## Computed change in volume per atom and distance to the site's neighbours for a set of point defects in crystals that contain sulfur

The table below collects the calculated change in volume per atom and distance to the site's neighbours of 7 point defects in crystals that contain sulfur, obtained with PBEsol in the unnamed plane-wave code.

```
crystal    crystal structure                                           defect  change in volume (%)  mean distance to neighbours (Å)
BaLa2MnS5             I4/mcm                       Eu-doped, cell of 36 atoms                 −0.57                            2.980
Cd3SeS2                P-3m1                                         5.56% Bi                  1.66                            2.921
Cd10Se9S                  Cm                       As-doped, cell of 40 atoms                 −0.13                            2.582
InAg2BiS4             Pmn2_1                       Hg-doped, cell of 32 atoms                 −0.80                            2.551
Zn3HgS4                   Pm  8.33% Al, +2% biaxial strain in the (010) plane                  0.69                            2.316
ZnCdSeS                  R3m                        B-doped, cell of 32 atoms                  2.45                            1.953
GeS2                    Fdd2                        B-doped, cell of 36 atoms                 −1.17                            1.919
```

The change in volume per atom ranges from −1.17 % for B-doped GeS2 to 2.45 % for B-doped ZnCdSeS. Across these crystals, the change in volume per atom does not follow the distance to the site's neighbours in any evident way. Averaged over the 3 crystals that contain cadmium, the change in volume per atom comes to 1.33 %, while the others average −0.46 %. For B-doped ZnCdSeS and B-doped GeS2, the distance to the site's neighbours is close (1.953 Å and 1.919 Å), whereas the change in volume per atom is not (2.45 % and −1.17 %).